Net spin moments per atom for a set of crystals that contain nickel

For 10 crystals that contain nickel, the net spin moments per atom below were computed with revPBE using Quantum ESPRESSO 7.5. Each structure was first relaxed with PBE. Mean atomic mass comes from the formula, not from the calculations.

| crystal | structure | net moment per atom (μB) | mean atomic mass (u) |
|---|---|---|---|
| FeNiPdPt | Pmm2 | 1.148 | 104.0 |
| FeNiO2 | P4/mmm | 0.978 | 36.6 |
| Ti2FeNiO6 | R3 | 0.600 | 30.6 |
| MnNiH4 | Cmmm | 0.560 | 19.6 |
| Na4MnNiCl8 | P2/m | 0.500 | 34.9 |
| MnNiCl4 | Cmmm | 0.500 | 42.6 |
| AlNi6Ru | P4/mmm | 0.485 | 60.0 |
| V4CoNiPt2 | Pm | 0.427 | 88.9 |
| Na2NiCl4 | Pbam | 0.286 | 35.2 |
| Cr2NiO4 | Imma | 0.009 | 32.4 |

The net spin moment per atom is largest for FeNiPdPt, at 1.148 μB, and smallest for Cr2NiO4, at 0.009 μB. Sorting by net spin moment per atom gives no clear order in mean atomic mass. The 3 crystals that contain iron average 0.909 μB in net spin moment per atom, the others 0.395 μB.